Listed here are 10 films with (010) faces together with their electron affinity, minimum direct gap and ionisation energy, which were computed with PBEsol using SIESTA. Each structure entered these calculations after a prior relaxation with r2SCAN.

```json
[
  {"crystal": "Lu2Se3(010)", "crystal structure": "Immm", "film": "11.0 Å", "electron affinity (eV)": 4.0, "minimum direct gap (eV)": 1.5, "ionisation energy (eV)": 5.48},
  {"crystal": "Nb2O5(010)", "crystal structure": "Pmmn", "film": "12.8 Å", "electron affinity (eV)": 4.5, "minimum direct gap (eV)": 2.2, "ionisation energy (eV)": 5.74},
  {"crystal": "Sc2AlIn3N6(010)", "crystal structure": "C2/m", "film": "9.6 Å", "electron affinity (eV)": 3.4, "minimum direct gap (eV)": 0.4, "ionisation energy (eV)": 3.80},
  {"crystal": "TaVO5(010)", "crystal structure": "P2_1/m", "film": "3.7 Å", "electron affinity (eV)": 4.8, "minimum direct gap (eV)": 1.8, "ionisation energy (eV)": 6.66},
  {"crystal": "Zn2CdHg2Te5(010)", "crystal structure": "Imm2", "film": "8.9 Å", "electron affinity (eV)": 3.8, "minimum direct gap (eV)": 1.2, "ionisation energy (eV)": 5.05},
  {"crystal": "SrSnS2(010)", "crystal structure": "P2_1/c", "film": "17.5 Å", "electron affinity (eV)": 2.3, "minimum direct gap (eV)": 1.6, "ionisation energy (eV)": 3.81},
  {"crystal": "ZrSiGe2O8(010)", "crystal structure": "Cmmm", "film": "9.6 Å", "electron affinity (eV)": 5.1, "minimum direct gap (eV)": 1.7, "ionisation energy (eV)": 6.78},
  {"crystal": "SiO2(010)", "crystal structure": "Cc", "film": "4.4 Å", "electron affinity (eV)": 2.7, "minimum direct gap (eV)": 5.7, "ionisation energy (eV)": 8.39},
  {"crystal": "Na2HfZnO4(010)", "crystal structure": "C2/m", "film": "7.8 Å", "electron affinity (eV)": 2.2, "minimum direct gap (eV)": 1.9, "ionisation energy (eV)": 3.94},
  {"crystal": "BaZnF4(010)", "crystal structure": "Cmc2_1", "film": "7.3 Å", "electron affinity (eV)": 2.3, "minimum direct gap (eV)": 4.9, "ionisation energy (eV)": 7.24}
]
```

In general, a larger minimum direct gap goes along with a higher ionisation energy in this set. The tendency does not hold for every pair. Nb2O5(010) has the larger minimum direct gap (2.2 eV against 1.7 eV for ZrSiGe2O8(010)), yet its ionisation energy of 5.74 eV is lower than that of ZrSiGe2O8(010), at 6.78 eV. Among the entries, SiO2(010) has the largest minimum direct gap at 5.7 eV, while Sc2AlIn3N6(010) has the smallest, at 0.4 eV.